The table below lists the distance to the site's neighbours and density of states near the Fermi level of 6 point defects in crystals that contain nickel. I calculated all values with r2SCAN in the unnamed plane-wave code.

| crystal | crystal structure | defect | mean distance to neighbours (Å) | DOS within 0.4 eV of the Fermi level (states/eV per atom) |
|---|---|---|---|---|
| NiSi | Pnma | Ti-doped, cell of 32 atoms | 2.58 | 0.35 |
| Ni2Si3 | P6_3/mmc | Al-doped, cell of 30 atoms | 2.51 | 0.26 |
| LaNiO3 | R-3c | H-doped, cell of 40 atoms | 1.81 | 0.11 |
| Co3NiSi8 | Pmmm | Ge-doped, cell of 24 atoms | 2.35 | 0.24 |
| CoNi3Si8 | Cmmm | 12.5% As | 2.60 | 0.26 |
| Co2Ni2Si7Ge | Fmm2 | In-doped, cell of 24 atoms | 2.48 | 0.22 |

I find the highest density of states near the Fermi level for Ti-doped NiSi (0.35 states/eV per atom) and the lowest for H-doped LaNiO3 (0.11 states/eV per atom). In most cases, the crystal with the larger distance to the site's neighbours also has the higher density of states near the Fermi level. The tendency does not hold for CoNi3Si8 with 12.5% As and Ti-doped NiSi: although the distance to the site's neighbours of CoNi3Si8 with 12.5% As (2.60 Å) is larger than that of Ti-doped NiSi (2.58 Å), the density of states near the Fermi level of CoNi3Si8 with 12.5% As (0.26 states/eV per atom) is lower than that of Ti-doped NiSi (0.35 states/eV per atom).